# Net spin moment per atom, volume per atom, formation energy and density of states near the Fermi level of crystals of space group I4/mmm

We ran PBEsol in the unnamed code on 9 crystals of space group I4/mmm. What came out is the net spin moment per atom, volume per atom, formation energy and density of states near the Fermi level you see in the table.

| crystal | net moment per atom (μB) | volume per atom (Å³) | formation energy (eV/atom) | DOS within 0.2 eV of the Fermi level (states/eV per atom) |
|---|---|---|---|---|
| Hf2Cr3N5 | 0.75 | 9.95 | −1.000 | 0.543 |
| LiNi8 | 0.49 | 10.39 | 0.028 | 1.538 |
| Co2NiMo2 | 0.54 | 12.34 | 0.114 | 1.113 |
| EuFe2As2 | 1.37 | 16.01 | −0.683 | 0.941 |
| Ti2AlAg | 0.16 | 16.02 | −0.200 | 1.194 |
| In2CoF4 | 0.43 | 16.06 | −1.548 | 0.718 |
| ThCr2Si2 | 0.00 | 16.79 | −0.463 | 0.859 |
| BaMn2Sn2 | 0.00 | 24.36 | −0.142 | 0.407 |
| BaMn2In2 | 0.00 | 24.89 | 0.198 | 1.076 |

Put the net spin moment per atom next to the volume per atom. Mostly, when one goes up, the other goes down. Here's an exception. The net spin moment per atom of EuFe2As2, 1.37 μB, is larger than the 0.49 μB of LiNi8. Even so, the volume per atom of EuFe2As2 is larger: 16.01 Å³, where LiNi8 has 10.39 Å³.